Values of band gaps for 7 crystals that contain lead are given below. They were calculated with Quantum ESPRESSO 7.5 at the PBEsol level. Relaxation of the structures was done earlier with r2SCAN, not with the method used here. Mean atomic mass comes from the chemical formula, not from the calculations.

| crystal | structure | band gap (eV) | mean atomic mass (u) |
|---|---|---|---|
| PbZrO3 | P4mm | 2.137 | 69.28 |
| PbTiO3 | I4/m | 2.243 | 60.61 |
| La5Pb3 | P6_3/mcm | 0.000 | 164.52 |
| Ba2PbO4 | Pbam | 1.214 | 77.98 |
| K2PbF6 | Fm-3m | 3.624 | 44.38 |
| TiPbSO2 | P4/mmm | 0.169 | 63.83 |
| Si3Ge3PbC | R3m | 0.000 | 65.17 |

In most cases, the crystal with the larger band gap has the lower mean atomic mass. Compare PbZrO3 with TiPbSO2. The band gap is 2.137 eV for PbZrO3 and 0.169 eV for TiPbSO2. The mean atomic mass is 69.28 u for PbZrO3 and 63.83 u for TiPbSO2, so PbZrO3 has the higher mean atomic mass despite its larger band gap. Ba2PbO4 is another exception. It has the larger band gap (1.214 eV against 0.000 eV for Si3Ge3PbC), but its mean atomic mass is higher: 77.98 u against 65.17 u.